Calculated band gaps across crystals of four elements

We run GPAW 26.7.0 with PBEsol on 15 crystals of four elements and report their calculated band gaps in the table. We take the crystal structures as relaxed with PBE and do not relax them again. Unlike the other columns, the mean atomic mass depends only on the formula.

| crystal | structure | mean atomic mass (u) | band gap (eV) |
|---|---|---|---|
| ScZn2Al3O8 | Cm | 27.48 | 2.7 |
| Zr2SiGeO8 | I-4 | 34.26 | 3.9 |
| TaNbAl2O8 | Cm | 37.98 | 3.6 |
| La2MgTiO6 | P2_1/c | 44.60 | 3.2 |
| Hf2SiSnO8 | Pmmm | 52.65 | 1.8 |
| KNaTe2H2 | Pm | 53.22 | 2.1 |
| Zn2GeP2Br2 | C2 | 60.74 | 0.6 |
| NiMoSiGe | P2_1/m | 63.84 | 0.0 |
| Sr2TaBiO6 | P4/mmm | 66.12 | 0.0 |
| HfVCo2Si2 | Pmc2_1 | 67.24 | 0.0 |
| Co2Cu2SbAs | P4mm | 73.61 | 0.0 |
| CsLaAl2As2 | Pm | 79.27 | 0.3 |
| In2HgAs2Br2 | C2 | 105.70 | 1.2 |
| Mn2In8CuAu | P422 | 107.41 | 0.0 |
| Bi2Sb2Te5Se | Pm | 137.85 | 0.4 |

Where the band gap is larger, the mean atomic mass is usually lower. In2HgAs2Br2 and NiMoSiGe run against this tendency: In2HgAs2Br2 has the larger band gap of the two (1.2 eV against 0.0 eV), yet its mean atomic mass, 105.70 u, is higher than that of NiMoSiGe, 63.84 u.